# Films with (110) faces that contain tantalum: calculated density of states near the Fermi level, mean nearest-neighbour distance and work function

The table below collects the calculated density of states near the Fermi level, mean nearest-neighbour distance and work function of 9 films with (110) faces that contain tantalum, obtained with PBE in GPAW 26.7.0.

| crystal | crystal structure | film | DOS within 0.2 eV of the Fermi level (states/eV per atom) | mean nearest-neighbour distance (Å) | work function (eV) |
|---|---|---|---|---|---|
| TiTaRe2(110) | Heusler | 4.5 Å | 1.2 | 2.61 | 4.6 |
| TaReSi4(110) | C2/m | 9.0 Å | 0.4 | 2.54 | 4.9 |
| Ta(110) | – | 9 Å, Ta at the surface | 1.3 | 2.79 | 4.8 |
| Ta3NbC4(110) | P4/mmm | 9.0 Å | 0.4 | 2.14 | 3.6 |
| TaMo(110) | – | 9 Å, Ta at the surface | 0.7 | 2.73 | 4.8 |
| TiTaNbC3(110) | I4mm | 8.9 Å | 0.3 | 2.12 | 3.7 |
| TaV4(110) | C2/m | 8.1 Å | 1.5 | 2.44 | 4.2 |
| TaVC2(110) | P4/mmm | 4.4 Å | 0.5 | 2.08 | 3.6 |
| TaNb(110) | – | 9 Å, Nb at the surface | 1.2 | 2.78 | 4.5 |

With 2.79 Å, Ta(110) has the largest mean nearest-neighbour distance in the table, and TaVC2(110) has the smallest, at 2.08 Å. A larger mean nearest-neighbour distance is, for the most part, accompanied by a larger work function. Against this tendency, TaNb(110) has a larger mean nearest-neighbour distance than TaReSi4(110) (2.78 Å against 2.54 Å) but a smaller work function (4.5 eV against 4.9 eV).